This table collects 16 crystals of three elements together with their band gaps. The values come from calculations with B3LYP, run in the unnamed code. Keep in mind that the structures were first relaxed with r2SCAN, and only then were the values calculated with another method. The mean atomic mass in the table is not a result of the calculations. It follows directly from the chemical formula.

| crystal | band gap (eV) | mean atomic mass (u) |
|---|---|---|
| BaWSe4 (I4_1/a) | 2.039 | 106 |
| BaSnS2 (P2_1/c) | 2.859 | 80 |
| BaWS4 (I4_1/a) | 2.711 | 75 |
| BaWO4 (I4_1/a) | 6.651 | 64 |
| MoPbO4 (I4_1/a) | 4.182 | 61 |
| LiGaSe2 (I-42d) | 3.456 | 59 |
| WSnO5 (Pmc2_1) | 3.159 | 55 |
| Sn2Sb2O7 (Fd-3m) | 3.619 | 54 |
| GaAgO2 (P3m1) | 2.357 | 52 |
| Ca3SnO (Pm-3m) | 0.786 | 51 |
| ScTaO4 (P2/c) | 6.098 | 48 |
| Ca3GeO (Imma) | 1.048 | 42 |
| LiCuS (P6_3/mmc) | 2.510 | 34 |
| HfSi3O8 (C2/m) | 5.646 | 33 |
| ZrSiO4 (P2) | 6.539 | 31 |
| TiSi3O8 (C2/m) | 3.847 | 22 |

The mean atomic mass does not follow the band gap in any clear way for these crystals.